We calculated the work function, density of states near the Fermi level, surface energy and maximum atomic spin moment of 16 films with (10-10) faces with PBEsol, using VASP. The values are collected below.

<table>
<tr><th>crystal</th><th>crystal structure</th><th>film</th><th>work function (eV)</th><th>DOS within 0.2 eV of the Fermi level (states/eV per atom)</th><th>surface energy (J/m²)</th><th>max. spin moment of an atom (μB)</th></tr>
<tr><td>Ti2CrN3(10-10)</td><td>P-3m1</td><td>7.7 Å</td><td>3.7</td><td>0.43</td><td>2.8</td><td>2.0</td></tr>
<tr><td>NbFe2(10-10)</td><td>P6_3/mmc</td><td>4.1 Å</td><td>4.3</td><td>1.45</td><td>3.2</td><td>2.2</td></tr>
<tr><td>Al2Co3Cu3(10-10)</td><td>R-3m</td><td>5.8 Å</td><td>4.5</td><td>0.94</td><td>2.3</td><td>1.5</td></tr>
<tr><td>CrFeSb2(10-10)</td><td>P-3m1</td><td>10.2 Å</td><td>4.6</td><td>0.93</td><td>1.3</td><td>2.9</td></tr>
<tr><td>MnCrTe2(10-10)</td><td>P-3m1</td><td>10.6 Å</td><td>4.6</td><td>0.57</td><td>0.6</td><td>3.8</td></tr>
<tr><td>Al6Co2NiRu3(10-10)</td><td>P-3m1</td><td>7.1 Å</td><td>4.6</td><td>0.81</td><td>2.9</td><td>1.0</td></tr>
<tr><td>FeSb(10-10)</td><td>NiAs type</td><td>3.4 Å</td><td>4.6</td><td>1.18</td><td>1.2</td><td>2.3</td></tr>
<tr><td>MnPdTe2(10-10)</td><td>P-3m1</td><td>7.1 Å</td><td>4.7</td><td>0.58</td><td>0.5</td><td>3.7</td></tr>
<tr><td>FeNi(10-10)</td><td>R-3m</td><td>4.3 Å</td><td>4.7</td><td>1.13</td><td>2.6</td><td>2.8</td></tr>
<tr><td>CoRh(10-10)</td><td>R-3m</td><td>5.3 Å</td><td>4.8</td><td>1.66</td><td>2.6</td><td>1.9</td></tr>
<tr><td>MnSe(10-10)</td><td>NiAs type</td><td>9.8 Å</td><td>4.8</td><td>0.59</td><td>0.6</td><td>3.8</td></tr>
<tr><td>CoPd(10-10)</td><td>R-3m</td><td>3.8 Å</td><td>4.8</td><td>1.41</td><td>2.1</td><td>2.1</td></tr>
<tr><td>Co3Ni2Ir(10-10)</td><td>P-3m1</td><td>4.4 Å</td><td>4.9</td><td>1.51</td><td>2.7</td><td>1.9</td></tr>
<tr><td>Co2Rh(10-10)</td><td>P-3m1</td><td>6.7 Å</td><td>5.0</td><td>1.34</td><td>2.4</td><td>1.9</td></tr>
<tr><td>CrPtTe4(10-10)</td><td>P-3m1</td><td>13.7 Å</td><td>5.0</td><td>0.49</td><td>0.8</td><td>2.9</td></tr>
<tr><td>CoPt(10-10)</td><td>R-3m</td><td>3.8 Å</td><td>5.1</td><td>1.32</td><td>2.3</td><td>2.0</td></tr>
</table>

The mean maximum atomic spin moment is 3.8 μB for the 3 crystals that contain manganese and 2.1 μB for all others. The maximum atomic spin moment mostly runs against the surface energy. A crystal whose surface energy is higher usually has a smaller maximum atomic spin moment. Compare NbFe2(10-10) and Al2Co3Cu3(10-10): the surface energy of NbFe2(10-10) is higher (3.2 J/m² against 2.3 J/m²), while its maximum atomic spin moment of 2.2 μB is larger than the 1.5 μB of Al2Co3Cu3(10-10).